### Volumes per atom, computed for crystals of three elements

For 16 crystals of three elements, this entry gives volumes per atom as obtained from PBE calculations in VASP 6.6.1. Being fixed by the formula, the mean atomic mass is listed for reference and was not calculated.

```
crystal,structure,mean atomic mass (u),volume per atom (Å³)
NaTiB4,P6/mmm,19.02,10.0
Li2ZnO2,Cm,22.25,11.4
Sn3SeS2,I4/mmm,83.20,26.0
TaBiS3,R-3c,97.22,21.1
SrB5Te,P4/mmm,38.47,14.5
GdIrF,P4/nmm,122.82,18.5
BaZrP,P-6m2,86.51,30.7
Al2BN3,R-3m,17.80,11.8
Al5InSb6,C2,81.69,31.2
Lu2YF3,P-4m2,82.64,20.3
Mg2Te3O,I4/mmm,74.57,31.8
CdHg5Te6,Cm,156.75,36.7
Ti2SeS,P6_3/mmc,51.69,16.5
Bi2Te2O,I-4m2,137.83,39.8
Pd3RuTe2,P-3m1,112.59,17.9
ZrAg4Se3,P4/mmm,94.95,20.9
```

The volume per atom ranges from 10.0 Å³ for NaTiB4 to 39.8 Å³ for Bi2Te2O. Crystals with a higher mean atomic mass tend to have a larger volume per atom as well. Compared with Mg2Te3O, GdIrF has a higher mean atomic mass, 122.82 u against 74.57 u. Even so, its volume per atom of 18.5 Å³ is smaller than that of Mg2Te3O, 31.8 Å³. Also at odds with the tendency is Pd3RuTe2 relative to Al5InSb6. Its mean atomic mass (112.59 u) is higher than that of Al5InSb6 (81.69 u), and still its volume per atom (17.9 Å³) is smaller than the value for Al5InSb6 (31.2 Å³). Averaged over the 3 crystals that contain boron, the volume per atom is 12.1 Å³, against 24.8 Å³ for the rest.